Mean nearest-neighbour distance, surface energy and work function of films that contain bismuth

Using Quantum ESPRESSO with PBE, I obtained mean nearest-neighbour distance, surface energy and work function for 15 films that contain bismuth. These are listed in the table.

```
crystal	crystal structure	film	mean nearest-neighbour distance (Å)	surface energy (J/m²)	work function (eV)
VBiN2F2(010)	Cmmm	7.5 Å	2.006	0.102	5.732
AgBiS(010)	Pnma	8.8 Å	2.498	0.290	4.456
SnBi(100)	I-4m2	9.3 Å	3.101	0.297	4.145
Ga2InBi3(100)	I-4m2	7.0 Å	2.823	0.302	4.150
PbBi(110)	P4/mmm	7.5 Å	3.448	0.353	3.914
Ba2InBi(110)	Amm2	3.6 Å	3.293	0.384	2.494
PdBi2(001)	C2/m	5.6 Å	2.810	0.397	4.138
Ca2Bi(001)	I4/mmm	8.5 Å	3.435	0.422	2.935
YBi(001)	rock salt	12.7 Å	3.122	0.469	3.994
In2Ni3Bi2(001)	C2/m	5.2 Å	2.577	0.635	4.079
KBiO3(11-20)	R-3c	9.1 Å	2.202	0.648	6.256
La2BiO2(100)	I4/mmm	6.1 Å	2.475	0.722	2.749
NaYBi(100)	I4/mmm	9.0 Å	3.174	0.724	3.120
RhBi(10-10)	NiAs type	14.5 Å	2.749	0.748	4.252
InNi2Bi(100)	Pmn2_1	6.1 Å	2.581	0.874	4.345
```

Of all the crystals, KBiO3(11-20) has the largest work function, at 6.256 eV, and Ba2InBi(110) has the smallest, at 2.494 eV. Crystals with a larger mean nearest-neighbour distance mostly have a smaller work function. This does not hold for SnBi(100) and La2BiO2(100). Although SnBi(100) has the larger mean nearest-neighbour distance (3.101 Å against 2.475 Å), its work function of 4.145 eV is larger than that of La2BiO2(100), 2.749 eV.